### Minimum optical phonon frequency and band gap of crystals that contain oxygen

VASP 6.6.1 calculations with PBEsol gave the minimum optical phonon frequency and band gap of the 11 crystals that contain oxygen in the table.

| crystal | structure | min. optical phonon at Γ (cm⁻¹) | band gap (eV) |
|---|---|---|---|
| VGeO4 | Cmmm | 137.3 | 0.0 |
| HfSnO4 | Cmmm | 118.8 | 2.3 |
| HfO2 | rutile | 96.3 | 3.9 |
| MgHf2O5 | Cmcm | 66.4 | 4.8 |
| YCuTeO | Pmm2 | 56.5 | 0.0 |
| GaInCu2O4 | R-3m | 41.3 | 0.5 |
| BaSrHf2O6 | Imm2 | 18.3 | 3.9 |
| Li5SbO | F-43m | -72.5 | 0.8 |
| Hf2WSiO8 | I-4m2 | -75.6 | 0.0 |
| NaLiO2 | P4/mmm | -120.0 | 0.0 |
| ZrHfSn2O6 | P4/mmm | -180.7 | 1.7 |

No consistent trend links minimum optical phonon frequency and band gap in these data. The phonon table gives imaginary frequencies with a minus sign. Their presence means that the structure is not stable in this form.